Results for films that contain nickel, work function, mean nearest-neighbour distance and density of states near the Fermi level

This log entry collects the work function, mean nearest-neighbour distance and density of states near the Fermi level of 9 films that contain nickel, calculated at the PBEsol level in VASP.

\begin{tabular}{lrrrrr}
\hline
crystal & crystal structure & film & work function (eV) & mean nearest-neighbour distance (Å) & DOS within 0.2 eV of the Fermi level (states/eV per atom) \\
\hline
LuNi2B2C(100) & I4/mmm & 5.1 Å & 4.32 & 1.81 & 0.52 \\
CoNi2Si6(10-10) & P-3m1 & 13.0 Å & 4.83 & 2.28 & 0.31 \\
AlNiCu(110) & I4mm & 4.1 Å & 4.69 & 2.40 & 0.54 \\
Ni2Au(0001) & – & 12 Å, Au at the surface & 5.10 & 2.44 & 1.45 \\
Al2CoNi(100) & Pmma & 4.0 Å & 4.77 & 2.44 & 0.79 \\
NiRu(110) & P4/mmm & 7.3 Å & 5.08 & 2.48 & 1.70 \\
Al2NiRu(110) & P4/mmm & 6.3 Å & 4.86 & 2.49 & 0.49 \\
NiTe(11-20) & NiAs type & 6.0 Å & 4.71 & 2.51 & 0.72 \\
Zr2NiPt(010) & Amm2 & 6.7 Å & 3.63 & 2.60 & 0.92 \\
\hline
\end{tabular}

Of all entries, Ni2Au(0001) comes out with the largest work function (5.10 eV) and Zr2NiPt(010) with the smallest work function (3.63 eV). Across these crystals, work function and density of states near the Fermi level do not follow each other in any evident way.